Calculated values of formation energy, density and volume per atom for crystals of three elements

For 18 crystals of three elements, the formation energy, density and volume per atom were calculated with PET-OMAD-S, using UPET. The results are collected in the following table.

| crystal | structure | formation energy (eV/atom) | density (g/cm³) | volume per atom (Å³) |
|---|---|---|---|---|
| TaV5N6 | P-62m | −1.289 | 8.270 | 8.7 |
| Hf4CN3 | Pm-3m | −1.756 | 13.780 | 11.6 |
| ScInN2 | Pmmn | −0.935 | 6.579 | 11.8 |
| HfMoC | P3m1 | −0.489 | 11.514 | 13.8 |
| ScIn3N4 | P3m1 | −0.452 | 6.104 | 15.1 |
| In4AsN3 | Pm-3m | 0.500 | 7.779 | 15.4 |
| Sc3C2I | P-3m1 | −0.788 | 4.822 | 16.4 |
| ZnAl2Pt | P-3m1 | −0.426 | 7.461 | 17.5 |
| CaGaPt | Pnma | −0.899 | 8.694 | 19.4 |
| LuInPt | P-62m | −0.957 | 13.206 | 20.3 |
| Ga7AsP6 | R3m | −0.386 | 4.341 | 20.5 |
| Na6ZnS4 | P6_3mc | −1.056 | 2.355 | 21.3 |
| MgSn2S3 | Immm | −0.763 | 4.549 | 21.8 |
| BaHCl | P6_3/mmc | −1.591 | 4.268 | 22.5 |
| LiAlSe2 | I-42d | −1.054 | 3.480 | 22.9 |
| Mg3Sb2P4 | P-43m | −0.093 | 3.245 | 25.0 |
| Rb2SnCl6 | Fm-3m | −1.542 | 3.243 | 28.6 |
| Na4AsI | I4/mmm | −0.525 | 2.617 | 31.1 |

The density ranged from 2.355 g/cm³ for Na6ZnS4 to 13.780 g/cm³ for Hf4CN3. The density and the volume per atom largely ran against each other: a higher density usually came with a smaller volume per atom. One exception was LuInPt: its density was higher than that of ScInN2 (13.206 g/cm³ against 6.579 g/cm³), yet its volume per atom, 20.3 Å³, was larger than the 11.8 Å³ of ScInN2. Density is the mean atomic mass divided by the volume per atom. For LuInPt the volume per atom was the larger, but the mean atomic mass was 161.62 u against 46.95 u for ScInN2, and this heavier mass made LuInPt the denser of the two. The 3 crystals that contain carbon had a mean density of 10.039 g/cm³, the others one of 5.746 g/cm³.